Hydrogen interstitials in crystals that contain arsenic and their maximum shift of a host atom and defect formation energy

Calculations with MACE-MPA-0, carried out in MACE, yielded the maximum shift of a host atom and defect formation energy of the 10 hydrogen interstitials in crystals that contain arsenic shown in the table.

```
crystal      crystal structure                            defect  max. shift of a host atom (Å)  defect formation energy (eV)
Ga4BSb2As3                 R3m  H interstitial, cell of 41 atoms                            0.6                           0.1
Bi3As5                     R3m  H interstitial, cell of 33 atoms                            0.4                           0.6
Al2SbAs                    R3m  H interstitial, cell of 29 atoms                            0.4                           0.8
Ga2SbAs                    R3m  H interstitial, cell of 29 atoms                            0.5                           0.9
Ga3Sb2As                  Imm2  H interstitial, cell of 31 atoms                            0.6                           0.9
GaInAs2                     Cm  H interstitial, cell of 25 atoms                            0.6                           1.1
GaAs                  wurtzite  H interstitial, cell of 37 atoms                            0.5                           1.1
Al4GaAs5                   R3m  H interstitial, cell of 31 atoms                            0.6                           1.1
Al4Ga4As3P5                 Cm  H interstitial, cell of 33 atoms                            0.5                           1.2
Al5GaAs6                  P3m1  H interstitial, cell of 37 atoms                            0.2                           1.3
```

Values of defect formation energy extend from 0.1 eV, calculated for the H interstitial in Ga4BSb2As3, up to 1.3 eV, calculated for the H interstitial in Al5GaAs6. The maximum shift of a host atom shows no clear dependence on the defect formation energy among these crystals. The mean defect formation energy is 0.7 eV among the 4 crystals that contain antimony and 1.1 eV among the others. All defects are taken as neutral. Their energies are given for atoms exchanged with the pure elements.